## Calculated net spin moment per atom and formation energy for crystals of space group R-3m that contain oxygen

For 9 crystals of space group R-3m that contain oxygen, we calculated the net spin moment per atom and formation energy with PBE, using VASP. The results are given below.

| crystal | net moment per atom (μB) | formation energy (eV/atom) |
|---|---|---|
| LiEuO2 | 1.50 | -2.448 |
| EuAgO2 | 1.50 | -1.905 |
| MgCoO2 | 0.75 | -1.664 |
| NaCrO2 | 0.74 | -1.627 |
| ZnNiO2 | 0.50 | -0.936 |
| Li2NbV3O8 | 0.40 | -2.379 |
| VAuO2 | 0.27 | -1.583 |
| Li4Co3RuO8 | 0.06 | -1.422 |
| Co7AgO8 | 0.03 | -0.583 |

Co7AgO8 has the highest formation energy in the table, and LiEuO2 has the lowest formation energy. The formation energy mostly decreases as the net spin moment per atom increases. The trend does not hold for MgCoO2 and Li2NbV3O8. Although the net spin moment per atom of MgCoO2 is larger (0.75 μB compared with 0.40 μB), its formation energy is higher, at -1.664 eV/atom against -2.379 eV/atom. For the 3 crystals that contain lithium, the mean formation energy is -2.083 eV/atom. The remaining crystals average -1.383 eV/atom.